Density of states near the Fermi level and formation energy in crystals of space group P2/m that contain silver

The density of states near the Fermi level and formation energy of 9 crystals of space group P2/m that contain silver follow. They were calculated with GPAW, using PBE. The mean atomic mass is taken directly from the formula.

```
crystal    DOS within 0.2 eV of the Fermi level (states/eV per atom)  formation energy (eV/atom)  mean atomic mass (u)
In3Ni4Ag3                                                        0.6                        0.05                    90
CoCu2Ag                                                          0.8                        0.27                    73
Cu2AgIr                                                          0.8                        0.23                   107
CrAgWS4                                                          0.3                       -0.45                    67
AlCu2Ag                                                          0.3                       -0.04                    65
AgMo5                                                            0.7                        0.23                    98
AlAg                                                             0.3                       -0.04                    67
AgAu3Sn4                                                         0.4                       -0.14                   147
NiCu2Ag                                                          0.5                        0.14                    73
```

The formation energy ranges from -0.45 eV/atom for CrAgWS4 to 0.27 eV/atom for CoCu2Ag. There is a positive tendency. Where the density of states near the Fermi level is higher, the formation energy is mostly higher too. Compare AgAu3Sn4 and AlCu2Ag. The density of states near the Fermi level of AgAu3Sn4 is higher: 0.4 states/eV per atom against 0.3 states/eV per atom. But its formation energy is lower: -0.14 eV/atom against -0.04 eV/atom. Of the crystals listed, 4 contain copper. Mean formation energy: 0.15 eV/atom. Mean for the remainder: -0.07 eV/atom.